**Calculated values of refractive index, lattice parameter b, lattice parameter a and minimum direct gap for crystals of space group Cmm2**

For 8 crystals of space group Cmm2 I calculated the refractive index, lattice parameter b, lattice parameter a and minimum direct gap with PBE, running the calculations in VASP. The results are in the table that follows.

| crystal | long-wavelength refractive index | b (Å) | a (Å) | minimum direct gap (eV) |
|---|---|---|---|---|
| TaCu3Se2S2 | 2.54 | 8.128 | 7.84 | 2.2 |
| NbCu3Se2S2 | 2.60 | 8.109 | 7.83 | 1.9 |
| Zr2HfSiO8 | 2.19 | 6.684 | 6.66 | 2.6 |
| Sc2Al3In3N8 | 2.53 | 6.760 | 6.75 | 1.6 |
| Hf2SiSnO8 | 2.12 | 6.661 | 6.62 | 2.7 |
| Zr2SiGeO8 | 2.19 | 6.558 | 6.51 | 2.5 |
| ZrHfTi2O8 | 2.49 | 6.746 | 6.73 | 2.4 |
| Zr2TiSiO8 | 2.34 | 6.627 | 6.56 | 2.2 |

A higher refractive index usually goes with a smaller minimum direct gap here. Compare TaCu3Se2S2 with Sc2Al3In3N8. Although TaCu3Se2S2 has the higher refractive index, 2.54 against 2.53, its minimum direct gap of 2.2 eV is larger than that of Sc2Al3In3N8, 1.6 eV. Of all the crystals here, NbCu3Se2S2 has the highest refractive index (2.60), while Hf2SiSnO8 has the lowest (2.12).